**Table of formation energy, volume per atom and density for crystals of space group P-3m1**

Calculations with PBE in the unnamed code supply the formation energy, volume per atom and density of the 12 crystals of space group P-3m1 shown below. The column of mean atomic mass is derived from the chemical formulae rather than from the calculations.

| crystal | formation energy (eV/atom) | mean atomic mass (u) | volume per atom (Å³) | density (g/cm³) |
|---|---|---|---|---|
| Zn2NiO3 | −1.03 | 39.57 | 9.875 | 6.65 |
| NbW2C3 | −0.07 | 82.77 | 10.736 | 12.80 |
| HfMoC2 | −0.12 | 74.62 | 11.946 | 10.37 |
| CoNiP2 | −0.46 | 44.89 | 12.281 | 6.07 |
| Al3Ni2 | −0.62 | 39.67 | 13.887 | 4.74 |
| Sr3Nb2CdO9 | −2.63 | 47.00 | 14.348 | 5.44 |
| YNbBe2Ge2 | −0.48 | 57.52 | 15.652 | 6.10 |
| CuAuPd2Sn2 | −0.24 | 118.46 | 17.687 | 11.12 |
| Rb2ReF6 | −2.50 | 52.35 | 17.947 | 4.84 |
| LaMg2In9 | −0.15 | 101.74 | 26.393 | 6.40 |
| K2Pb7 | −0.11 | 169.84 | 36.477 | 7.73 |
| K3IBr2 | −1.75 | 67.33 | 40.421 | 2.77 |

The values of density lie between 2.77 g/cm³, found for K3IBr2, and 12.80 g/cm³, found for NbW2C3. Crystals with a higher density tend, on the whole, to have a higher formation energy as well. An exception is found in Zn2NiO3 and CoNiP2. The density of Zn2NiO3 is higher (6.65 g/cm³ against 6.07 g/cm³), but its formation energy, at −1.03 eV/atom, is lower than that of CoNiP2, at −0.46 eV/atom.